This table reports calculated volume per atom and formation energy for 10 crystals of space group Amm2. The calculations used PBEsol in the unnamed code.

| crystal | volume per atom (Å³) | formation energy (eV/atom) |
|---|---|---|
| ZrNbMo2Si8 | 14.640 | -0.42 |
| GaTlTeSe | 27.499 | -0.42 |
| PdIrSi | 13.938 | -0.53 |
| Th2LaCd3Ir3 | 21.918 | -0.55 |
| Ni3Pd2PtSi3 | 12.357 | -0.70 |
| HfNb3CN3 | 10.909 | -1.24 |
| WPbO5 | 15.041 | -1.50 |
| WGeO5 | 12.384 | -1.77 |
| WSnO5 | 13.980 | -1.83 |
| Ta3VO10 | 16.281 | -2.65 |

Within the present data, the volume per atom gives no clear indication of the formation energy. PdIrSi and WSnO5 have nearly the same volume per atom (13.938 Å³ and 13.980 Å³), but their formation energy differs clearly: -0.53 eV/atom against -1.83 eV/atom. The 4 crystals that contain oxygen have a mean formation energy of -1.94 eV/atom, the others one of -0.64 eV/atom.

These calculations do not settle whether all the crystals considered can be made, and several exist only on paper.